For 10 crystals of four elements, the table lists the elastic constant C11, elastic constant C44 and density as computed with PET-OMat-S. I ran all calculations in UPET 0.3.1.

<table>
<tr><th>crystal</th><th>C11 (GPa)</th><th>C44 (GPa)</th><th>density (g/cm³)</th></tr>
<tr><td>Li2Cu2WS4 (I-42m)</td><td>73</td><td>24.68</td><td>4.536</td></tr>
<tr><td>Al3GaIn2Sb6 (P3m1)</td><td>76</td><td>19.65</td><td>4.766</td></tr>
<tr><td>Ca3Ag3BiP2 (P-6)</td><td>93</td><td>31.63</td><td>5.858</td></tr>
<tr><td>CoPdSi2Ge2 (R-3m)</td><td>174</td><td>45.63</td><td>6.503</td></tr>
<tr><td>LuMgZn3In3 (P-4m2)</td><td>69</td><td>13.82</td><td>7.386</td></tr>
<tr><td>LaHfTaO6 (P312)</td><td>265</td><td>51.52</td><td>7.545</td></tr>
<tr><td>Zr2HfWO8 (P-4m2)</td><td>378</td><td>54.76</td><td>8.346</td></tr>
<tr><td>AlFeAu2O4 (R-3m)</td><td>268</td><td>41.55</td><td>9.629</td></tr>
<tr><td>TaSnPbC (P3m1)</td><td>116</td><td>3.33</td><td>9.977</td></tr>
<tr><td>Fe5Ni2Pd2Pt (P4mm)</td><td>320</td><td>124.98</td><td>10.634</td></tr>
</table>

A higher density mostly goes along with a higher elastic constant C11 in this set. An exception is found for LuMgZn3In3 and Al3GaIn2Sb6: the density of LuMgZn3In3 is higher (7.386 g/cm³ against 4.766 g/cm³), yet its elastic constant C11 is lower (69 GPa against 76 GPa). TaSnPbC and LaHfTaO6 form a further counterexample. Here TaSnPbC has the higher density, 9.977 g/cm³ compared with 7.545 g/cm³ for LaHfTaO6, whereas its elastic constant C11, 116 GPa, is lower than the 265 GPa found for LaHfTaO6. In terms of density, Fe5Ni2Pd2Pt (10.634 g/cm³) and Li2Cu2WS4 (4.536 g/cm³) mark the two ends of the set.